The table lists the density, basal-plane product of resistivity and mean free path and formation energy of 7 crystals of three elements, calculated with PBEsol in VASP.

```
crystal           density (g/cm³)  basal-plane product of resistivity and mean free path (×10⁻¹⁶ Ω m²)  formation energy (eV/atom)
NiCu2Ir (P4mm)               13.2                                                                6.087                      0.0749
In2CuAg (P-3m1)               8.3                                                                7.787                      0.0333
NbWC (R3m)                   12.3                                                                7.989                     -0.2618
TiAlCu2 (P4mm)                6.2                                                               10.892                     -0.2025
SrAl2Ga2 (P-3m1)              4.0                                                               12.506                     -0.1815
LaRuSi (P4/nmm)               7.1                                                               17.074                     -0.8036
LaIr3B2 (P6/mmm)             14.9                                                               22.744                     -0.6582
```

- As a tendency, crystals with a larger basal-plane product of resistivity and mean free path showed a lower formation energy.
- This did not hold for SrAl2Ga2 and NbWC. SrAl2Ga2 had a larger basal-plane product of resistivity and mean free path (12.506 ×10⁻¹⁶ Ω m², against 7.989 ×10⁻¹⁶ Ω m² for NbWC), and yet its formation energy was higher: -0.1815 eV/atom against -0.2618 eV/atom.
- The mean basal-plane product of resistivity and mean free path was 8.255 ×10⁻¹⁶ Ω m² for the 3 crystals that contain copper, against 15.078 ×10⁻¹⁶ Ω m² for the rest.